## Basal-plane Drude plasma energy and volume per atom of crystals that contain titanium

This table covers basal-plane Drude plasma energy and volume per atom for 15 crystals that contain titanium. The numbers come from calculations. They were run in VASP with r2SCAN.

\begin{tabular}{lrr}
\hline
crystal & basal-plane Drude plasma energy (eV) & volume per atom (Å³) \\
\hline
TiGa2 (I4/mmm) & 6.06 & 15.987 \\
TiAg3 (P4/mmm) & 5.58 & 17.120 \\
TiTa2Ru3 (P4/mmm) & 5.32 & 15.314 \\
TiAl2 (I4/mmm) & 5.27 & 15.961 \\
TiAl3 (P4/mmm) & 5.21 & 16.117 \\
TiNbRu2 (P4/mmm) & 5.03 & 15.081 \\
TiAu (P4/nmm) & 4.53 & 16.864 \\
TiNbC (P3m1) & 4.29 & 13.549 \\
Ti2AlPt (P3m1) & 4.27 & 16.057 \\
HfTiAsC (P3m1) & 4.05 & 14.726 \\
TiAl2Ag (P3m1) & 3.79 & 16.410 \\
TiWMoC2 (R3m) & 3.73 & 11.681 \\
TiH2 (I4/mmm) & 3.17 & 7.119 \\
Ti2N (rutile) & 3.06 & 12.329 \\
TiH2 (rutile) & 2.29 & 8.164 \\
\hline
\end{tabular}

The top value of the basal-plane Drude plasma energy belongs to TiGa2: 6.06 eV. The bottom value belongs to TiH2 (rutile): 2.29 eV. The basal-plane Drude plasma energy tends to follow the volume per atom. Crystals whose volume per atom is larger mostly have a basal-plane Drude plasma energy that is higher. TiAl2Ag and TiTa2Ru3 break this trend. TiAl2Ag has the larger volume per atom of the two, 16.410 Å³ against 15.314 Å³. Yet its basal-plane Drude plasma energy is lower: 3.79 eV against 5.32 eV. Compare TiGa2 with Ti2AlPt. The volume per atom is almost equal, 15.987 Å³ against 16.057 Å³. The basal-plane Drude plasma energy is not: 6.06 eV against 4.27 eV.